The table lists the degree of spin polarisation near the Fermi level, density of states near the Fermi level and maximum atomic spin moment of 9 crystals that contain cobalt, calculated with AM05 in SIESTA. Unlike the other columns, the mean atomic mass comes from the formula, not from the calculations.

```json
[
  {"crystal": "MnCo2Si", "structure": "Heusler", "degree of spin polarisation (%)": 88.1, "DOS within 0.2 eV of the Fermi level (states/eV per atom)": 0.3, "mean atomic mass (u)": 50.2, "max. spin moment of an atom (μB)": 2.958},
  {"crystal": "GaCo3N", "structure": "Pm-3m", "degree of spin polarisation (%)": 18.4, "DOS within 0.2 eV of the Fermi level (states/eV per atom)": 0.8, "mean atomic mass (u)": 52.1, "max. spin moment of an atom (μB)": 0.716},
  {"crystal": "Co2AgRh", "structure": "P3m1", "degree of spin polarisation (%)": 20.6, "DOS within 0.2 eV of the Fermi level (states/eV per atom)": 0.8, "mean atomic mass (u)": 82.2, "max. spin moment of an atom (μB)": 1.734},
  {"crystal": "AlCoRh", "structure": "P3m1", "degree of spin polarisation (%)": 34.3, "DOS within 0.2 eV of the Fermi level (states/eV per atom)": 0.9, "mean atomic mass (u)": 62.9, "max. spin moment of an atom (μB)": 0.907},
  {"crystal": "Co3Si2", "structure": "P-6m2", "degree of spin polarisation (%)": 20.9, "DOS within 0.2 eV of the Fermi level (states/eV per atom)": 1.0, "mean atomic mass (u)": 46.6, "max. spin moment of an atom (μB)": 0.357},
  {"crystal": "Co3Cu2", "structure": "C2/m", "degree of spin polarisation (%)": 68.4, "DOS within 0.2 eV of the Fermi level (states/eV per atom)": 1.1, "mean atomic mass (u)": 60.8, "max. spin moment of an atom (μB)": 1.542},
  {"crystal": "Co3Au", "structure": "Cu3Au type", "degree of spin polarisation (%)": 76.4, "DOS within 0.2 eV of the Fermi level (states/eV per atom)": 1.1, "mean atomic mass (u)": 93.4, "max. spin moment of an atom (μB)": 1.638},
  {"crystal": "CoAu", "structure": "R-3m", "degree of spin polarisation (%)": 77.7, "DOS within 0.2 eV of the Fermi level (states/eV per atom)": 1.3, "mean atomic mass (u)": 128.0, "max. spin moment of an atom (μB)": 1.738},
  {"crystal": "CoRu", "structure": "P2/m", "degree of spin polarisation (%)": 1.4, "DOS within 0.2 eV of the Fermi level (states/eV per atom)": 1.4, "mean atomic mass (u)": 80.0, "max. spin moment of an atom (μB)": 0.385}
]
```

- At 2.958 μB, the maximum atomic spin moment of MnCo2Si is the largest. At 0.357 μB, that of Co3Si2 is the smallest.
- Where the maximum atomic spin moment is larger, the degree of spin polarisation near the Fermi level tends to be higher as well.
- GaCo3N and Co3Si2 go against it. Although the maximum atomic spin moment of GaCo3N (0.716 μB) is larger than that of Co3Si2 (0.357 μB), its degree of spin polarisation near the Fermi level (18.4 %) is lower than the 20.9 % of Co3Si2.
- Compare Co2AgRh with AlCoRh as well. The maximum atomic spin moment of Co2AgRh is larger (1.734 μB versus 0.907 μB), while its degree of spin polarisation near the Fermi level is lower (20.6 % versus 34.3 %), which is another exception.
- The maximum atomic spin moment of Co2AgRh, 1.734 μB, is close to that of CoAu, 1.738 μB. The degree of spin polarisation near the Fermi level is not: 20.6 % for Co2AgRh, 77.7 % for CoAu.